Table of maximum gap near the Fermi level and distance to the site's neighbours for gallium-doped crystals

Below are 16 gallium-doped crystals with their maximum gap near the Fermi level and distance to the site's neighbours. The values come from calculations with HSE06, run in the unnamed code.

```
crystal      crystal structure                      defect  max. gap near the Fermi level (eV)  mean distance to neighbours (Å)
Mg3BN3                P6_3/mmc  Ga-doped, cell of 56 atoms                                 2.3                            1.729
BaSc2Se4O12                P-1  Ga-doped, cell of 38 atoms                                 4.6                            1.763
BN                    wurtzite  Ga-doped, cell of 72 atoms                                 6.5                            1.788
Y2Si2O7                 P2_1/m  Ga-doped, cell of 44 atoms                                 5.1                            1.809
Cu2GeO4               I4_1/amd  Ga-doped, cell of 28 atoms                                 2.7                            1.862
Mg2InSbN4               Pmn2_1  Ga-doped, cell of 64 atoms                                 2.1                            1.981
In2CdO4                 spinel  Ga-doped, cell of 56 atoms                                 2.5                            2.034
ZnCN2                    I-42d  Ga-doped, cell of 48 atoms                                 2.7                            2.105
CdCu2GeS4               Pmn2_1  Ga-doped, cell of 32 atoms                                 1.2                            2.347
Zn3P2                 P4_2/nmc  Ga-doped, cell of 40 atoms                                 0.6                            2.439
Cu2ZnSnSe4                 I-4  Ga-doped, cell of 32 atoms                                 0.4                            2.460
BeCdGe2As4                 I-4  Ga-doped, cell of 40 atoms                                 1.0                            2.474
InAs                  wurtzite  Ga-doped, cell of 36 atoms                                 0.4                            2.501
ZnAg2SiTe4                 I-4  Ga-doped, cell of 40 atoms                                 1.5                            2.627
Al2Ru                     Fddd  Ga-doped, cell of 48 atoms                                 0.6                            2.643
Al6InSb7                   R3m  Ga-doped, cell of 56 atoms                                 1.5                            2.648
```

Crystals with a larger maximum gap near the Fermi level mostly have a smaller distance to the site's neighbours. Ga-doped Al6InSb7 is an exception. Its maximum gap near the Fermi level is larger than that of Ga-doped Cu2ZnSnSe4 (1.5 eV against 0.4 eV). But its distance to the site's neighbours is larger: 2.648 Å against 2.460 Å.

The mean distance to the site's neighbours is 1.867 Å for the crystals that contain oxygen. There are 4 of them. The mean for all other crystals is 2.312 Å. The distance to the site's neighbours ranges from 1.729 Å for Ga-doped Mg3BN3 to 2.648 Å for Ga-doped Al6InSb7.